Below are maximum atomic spin moments for 8 crystals of space group C2/m. The values come from PW91 calculations run in SIESTA. All crystals were relaxed with PBEsol first. Mean atomic masses come from the formulas, not from the calculations.

```
crystal    mean atomic mass (u)  max. spin moment of an atom (μB)
FeNiRu2                      79                               2.3
CuCrO2                       37                               2.7
Hf4VCr2N7                    69                               2.8
FeCo2                        58                               2.5
Zr4VCr2N7                    44                               2.8
Mn2PdIr                     102                               3.4
MnAl2B6                      19                               2.4
CoCuAg2                      85                               1.7
```

The maximum atomic spin moment ranges from 1.7 μB for CoCuAg2 to 3.4 μB for Mn2PdIr. No clear link between mean atomic mass and maximum atomic spin moment appears here.